I calculated the volume per atom and formation energy for 7 crystals of space group P-6m2 that contain oxygen with SevenNet-l3i5, using SevenNet 0.13.0, and put the results in the table below.

```
crystal    volume per atom (Å³)  formation energy (eV/atom)
Sc2CO                    14.162                     -1.7976
Ti2Se2O                  17.660                     -1.6645
Na6SiO                   22.543                     -0.1851
LuScAl2O6                12.034                     -2.8071
Na6GeO                   22.175                     -0.2753
KSrCO3F                  16.731                     -2.4577
KZnCO3F                  13.066                     -1.7311
```

The highest formation energy here belongs to Na6SiO, at -0.1851 eV/atom. The lowest formation energy belongs to LuScAl2O6, at -2.8071 eV/atom. Broadly, the crystals with a larger volume per atom are the ones with a higher formation energy, though there are exceptions. A case that breaks the pattern is KSrCO3F. Its volume per atom is larger than that of KZnCO3F (16.731 Å³ vs. 13.066 Å³), and still its formation energy is lower, -2.4577 eV/atom against -1.7311 eV/atom for KZnCO3F.